Crystals of space group P-4m2 compared by band gaps

Tabulated are calculated band gaps (LDA, Quantum ESPRESSO 7.5) for 13 crystals of space group P-4m2. The underlying crystal structures were obtained by relaxation with PBEsol. The mean atomic mass is not a calculated result but follows from the formula.

```
crystal     mean atomic mass (u)  band gap (eV)
In2SbAs                    106.6          0.000
CsVCuN2                     55.1          0.000
Hg2SeS                     128.1          0.000
Nb2Co3Ru3                   83.2          0.000
In2PN                       68.7          0.000
YGaN2                       46.7          0.389
TiSi3C4                     22.5          1.030
Al2AsP                      40.0          1.115
HfSnO4                      60.2          1.815
ScNbO4                      33.6          1.823
Li12CrMoN8                  15.6          1.908
Mg2SeS                      39.9          2.605
Zr3HfO8                     48.3          4.055
```

- Averaged over the 3 crystals that contain oxygen, the band gap is 2.564 eV. The remaining crystals average 0.705 eV.
- Band gap and mean atomic mass tend to move in opposite directions across the table.
- Compared with TiSi3C4, Zr3HfO8 has a larger band gap, 4.055 eV against 1.030 eV, but a higher mean atomic mass, 48.3 u against 22.5 u.
- A further exception is HfSnO4: its band gap is larger than that of YGaN2 (1.815 eV vs. 0.389 eV), yet its mean atomic mass is higher (60.2 u vs. 46.7 u).